## Mean nearest-neighbour distance, minimum optical phonon frequency and density of crystals that contain lead

Here we consider 8 crystals that contain lead and report their mean nearest-neighbour distance, minimum optical phonon frequency and density, which were calculated at the LDA level with VASP 6.6.1.

| crystal | structure | mean nearest-neighbour distance (Å) | min. optical phonon at Γ (cm⁻¹) | density (g/cm³) |
|---|---|---|---|---|
| BaHf2PbO6 | Amm2 | 2.144 | -33 | 9.57 |
| SnPbO3 | P4mm | 2.120 | -64 | 9.27 |
| GePbO4 | Cmmm | 1.931 | 45 | 8.32 |
| PbF2 | fluorite | 2.517 | 130 | 8.29 |
| PbZrO3 | cubic perovskite | 2.227 | -150 | 8.26 |
| Sr2HfPbO6 | Fm-3m | 2.207 | -200 | 7.79 |
| AlPbTe3 | P-31m | 2.811 | -35 | 6.78 |
| CdPbS2 | P-4m2 | 2.588 | 35 | 5.57 |

The mean nearest-neighbour distance and the density broadly move in opposite directions: where the mean nearest-neighbour distance is larger, the density is usually lower. Not every pair follows this pattern. Although BaHf2PbO6 has a larger mean nearest-neighbour distance than GePbO4, 2.144 Å versus 1.931 Å, its density of 9.57 g/cm³ is higher than that of GePbO4, which is 8.32 g/cm³.

Likewise, PbF2 has a larger mean nearest-neighbour distance than Sr2HfPbO6 (2.517 Å and 2.207 Å, respectively), but the density of PbF2 is higher: 8.29 g/cm³, compared with 7.79 g/cm³ for Sr2HfPbO6. Of all entries, AlPbTe3 shows the largest mean nearest-neighbour distance and GePbO4 the smallest. Negative numbers in the phonon table follow a common convention: they denote imaginary frequencies. A structure with an imaginary frequency is not stable in the form considered here.